**Crystals with the cubic perovskite structure compared by lattice parameters a**

Using VASP with PBE, we calculated the lattice parameters a of 8 crystals with the cubic perovskite structure. Here are the numbers. The mean atomic mass is not a calculated result. It follows directly from the formula.

| crystal | a (Å) | mean atomic mass (u) |
|---|---|---|
| PdPtRu3 | 4.675 | 121 |
| YbAuS3 | 4.825 | 93 |
| ScBSb3 | 5.420 | 84 |
| ZrHfS3 | 4.863 | 73 |
| HfTiS3 | 4.603 | 65 |
| ZrMoS3 | 4.633 | 57 |
| KTaO3 | 4.028 | 54 |
| SrVO3 | 3.864 | 37 |

The lattice parameter a is largest for ScBSb3 (5.420 Å) and smallest for SrVO3 (3.864 Å). As a rule of thumb for this table, the larger the lattice parameter a, the higher the mean atomic mass, although the trend is not strict. One exception is ScBSb3 compared with PdPtRu3: ScBSb3 has the larger lattice parameter a of the two (5.420 Å against 4.675 Å), yet its mean atomic mass is lower (84 u against 121 u).